# Mean nearest-neighbour distance and density of states near the Fermi level of crystals that contain silicon

Using CP2K with rev-vdW-DF2, I obtained mean nearest-neighbour distance and density of states near the Fermi level for 10 crystals that contain silicon. These are listed in the table. The mean atomic mass is given by the formula and was not part of the calculations.

\begin{tabular}{lrrrr}
\hline
crystal & structure & mean nearest-neighbour distance (Å) & mean atomic mass (u) & DOS within 0.2 eV of the Fermi level (states/eV per atom) \\
\hline
PtSi & P2\_13 & 2.466 & 112 & 0.23 \\
HfSi & Pnma & 2.586 & 103 & 0.21 \\
SiSnPbC & P3m1 & 2.407 & 92 & 0.30 \\
PdPtSi2 & Pmc2\_1 & 2.446 & 89 & 0.25 \\
Pd2Si & P-62m & 2.485 & 80 & 0.23 \\
NbWMoSi6 & Fmm2 & 2.633 & 60 & 0.28 \\
TiNbSi & P-62m & 2.582 & 56 & 0.87 \\
CdSiP2 & R3m & 2.316 & 51 & 0.25 \\
NbSi2 & I4/mmm & 2.702 & 50 & 0.32 \\
TiMoSi4 & F222 & 2.515 & 43 & 0.35 \\
\hline
\end{tabular}

Crystals with a higher mean atomic mass mostly have a lower density of states near the Fermi level. An exception is SiSnPbC: its mean atomic mass (92 u) is higher than that of CdSiP2 (51 u), yet its density of states near the Fermi level (0.30 states/eV per atom) is higher than that of CdSiP2 (0.25 states/eV per atom). The mean density of states near the Fermi level is 0.49 states/eV per atom for the 3 crystals that contain niobium and 0.26 states/eV per atom for those that do not. The highest density of states near the Fermi level in the table belongs to TiNbSi (0.87 states/eV per atom), the lowest to HfSi (0.21 states/eV per atom).